Calculated mean nearest-neighbour distance and density of crystals that contain calcium

For 7 crystals that contain calcium, I calculated the mean nearest-neighbour distance and density with SevenNet-0, using SevenNet. The values are collected below. The mean atomic mass is not a result of the calculations. It follows directly from the formula.

\begin{tabular}{lrrr}
\hline
crystal & mean nearest-neighbour distance (Å) & density (g/cm³) & mean atomic mass (u) \\
\hline
CaMg2CdS4 (Cm) & 2.507 & 2.7 & 41 \\
CaMnO2 (P4/mmm) & 2.330 & 4.1 & 32 \\
BaCaTi2O6 (P4/mmm) & 2.141 & 4.9 & 37 \\
CaTi2PbSO5 (Amm2) & 2.032 & 5.0 & 46 \\
CaCo2Ge2 (I4/mmm) & 2.492 & 6.1 & 61 \\
SrCaNi8Sn4 (I422) & 2.617 & 7.5 & 77 \\
SrCaCu2Bi4 (P4mm) & 3.035 & 8.2 & 136 \\
\hline
\end{tabular}

Of the crystals listed, SrCaCu2Bi4 has the largest mean nearest-neighbour distance, at 3.035 Å, while CaTi2PbSO5 has the smallest, at 2.032 Å. On the whole, the mean nearest-neighbour distance follows the mean atomic mass: where the mean atomic mass is higher, the mean nearest-neighbour distance is usually larger too. Compare CaTi2PbSO5 with CaMnO2. The mean atomic mass is 46 u for CaTi2PbSO5 and 32 u for CaMnO2, so it is higher for CaTi2PbSO5, yet the mean nearest-neighbour distance of CaTi2PbSO5, 2.032 Å, is smaller than the 2.330 Å of CaMnO2.